We calculated the band gap and ionisation energy of 13 films with (010) faces with PBE, using CP2K. The results are given in the table. The structures used here had been relaxed with PBEsol.

| crystal | crystal structure | film | band gap (eV) | ionisation energy (eV) |
|---|---|---|---|---|
| Si2Ge3Sn(010) | Imm2 | 12.1 Å, H-capped | 0.69 | 4.25 |
| Al2GaSb3(010) | Cm | 13.0 Å | 0.58 | 4.66 |
| AlBN2(010) | Cm | 4.0 Å | 1.03 | 4.74 |
| Li2HfO3(010) | C2/c | 4.5 Å | 2.19 | 4.82 |
| AlAuAsBr(010) | Cc | 18.2 Å | 1.69 | 5.27 |
| Cd4Te2SeS(010) | Cm | 11.0 Å | 1.26 | 5.39 |
| Al3As2P(010) | Cc | 6.0 Å | 0.18 | 5.44 |
| Nb2O5(010) | Pmmn | 12.9 Å | 1.16 | 5.89 |
| HfTiO4(010) | P2_12_12 | 10.1 Å | 2.89 | 6.73 |
| ZrHfO4(010) | P2_1/m | 6.9 Å | 4.39 | 7.01 |
| HfSnO4(010) | P2_1/c | 9.6 Å | 2.49 | 7.82 |
| SiGeO4(010) | Pc | 14.1 Å | 2.90 | 8.03 |
| TiO2(010) | Pbca | 4.6 Å | 3.40 | 8.20 |

Crystals with a larger band gap mostly have a higher ionisation energy as well. An exception is AlBN2(010). Its band gap is larger than that of Al3As2P(010) (1.03 eV against 0.18 eV), but its ionisation energy is lower: 4.74 eV against 5.44 eV. A second deviation occurs for Li2HfO3(010) and Nb2O5(010). Although the band gap of Li2HfO3(010) is larger (2.19 eV against 1.16 eV), its ionisation energy is lower (4.82 eV against 5.89 eV). Of all entries, ZrHfO4(010) has the largest band gap (4.39 eV). Al3As2P(010) has the smallest (0.18 eV).